**Volumes per atom for crystals of space group Immm that contain platinum**

The table lists volumes per atom for 8 crystals of space group Immm that contain platinum, calculated with PBE in VASP. The column of mean atomic mass follows directly from each formula.

| crystal | mean atomic mass (u) | volume per atom (Å³) |
|---|---|---|
| Pt2Ir | 194 | 15.24 |
| Pt2Ru | 164 | 14.95 |
| Fe3Pt2 | 112 | 13.63 |
| Cu2Pt | 107 | 13.34 |
| Ta4Al8CuPt3 | 99 | 15.79 |
| Cu4Pt | 90 | 12.83 |
| Na2PtO2 | 55 | 14.12 |
| Al6Co2Pt | 53 | 15.90 |

Of all entries, Al6Co2Pt has the largest volume per atom (15.90 Å³) and Cu4Pt the smallest (12.83 Å³). The mean atomic mass does not follow the volume per atom in any clear way.